Crystals of space group I4/mcm that contain hydrogen, calculated lattice parameter a and density

Calculations with PBEsol in VASP were carried out for 9 crystals of space group I4/mcm that contain hydrogen. The table lists the resulting lattice parameter a and density. The mean atomic mass column was taken from the formula, not from the calculations.

| crystal | a (Å) | mean atomic mass (u) | density (g/cm³) |
|---|---|---|---|
| LiHF2 | 4.86 | 11.5 | 2.5 |
| NaHF2 | 5.18 | 15.5 | 2.6 |
| KHF2 | 5.62 | 19.5 | 2.4 |
| K3ZnH5 | 7.39 | 20.9 | 2.1 |
| KCuH3 | 5.66 | 21.1 | 3.2 |
| K3CdH5 | 7.52 | 26.1 | 2.4 |
| KHCl2 | 6.85 | 27.8 | 2.0 |
| CsHF2 | 6.10 | 43.0 | 4.0 |
| KHBr2 | 7.27 | 50.0 | 3.1 |

As a rule, where the lattice parameter a was larger, the mean atomic mass was higher too. Against the tendency, K3ZnH5 shows a larger lattice parameter a than CsHF2 (7.39 Å vs. 6.10 Å), while its mean atomic mass is lower (20.9 u vs. 43.0 u). Comparing K3CdH5 with KHBr2 gave one more exception. For K3CdH5, the lattice parameter a was larger (7.52 Å as opposed to 7.27 Å), whereas the mean atomic mass was lower (26.1 u as opposed to 50.0 u).